The table lists mean nearest-neighbour distance and band gap for 12 crystals of space group C2/m, calculated with rev-vdW-DF2 in Quantum ESPRESSO 7.5. The mean atomic mass needs no calculation, since the formula already fixes it.

```
crystal    mean nearest-neighbour distance (Å)  band gap (eV)  mean atomic mass (u)
ZrHf3Se8                                2.6797           0.35                104.87
SiSeI2                                  2.5265           0.00                 90.21
PdP6H12O4                               1.4853           0.00                 16.02
SiTeI2                                  2.6575           0.00                102.37
TeBr                                    2.7720           0.61                103.75
SiSI2                                   2.4271           0.00                 78.49
Mo2Sn3S10                               2.5043           0.00                 57.91
PtSeS                                   2.4483           0.00                102.04
Zr2TiWSe8                               2.5912           0.00                 87.16
PtSbSe3                                 2.6418           0.00                110.75
As2Se3                                  2.5468           0.52                 77.35
O                                       1.2156           1.10                 16.00
```

In most pairs, the crystal with the larger mean nearest-neighbour distance also has the higher mean atomic mass. The tendency does not hold for As2Se3 and PtSeS. The mean nearest-neighbour distance of As2Se3 is larger, at 2.5468 Å against 2.4483 Å, but its mean atomic mass is lower: 77.35 u against 102.04 u.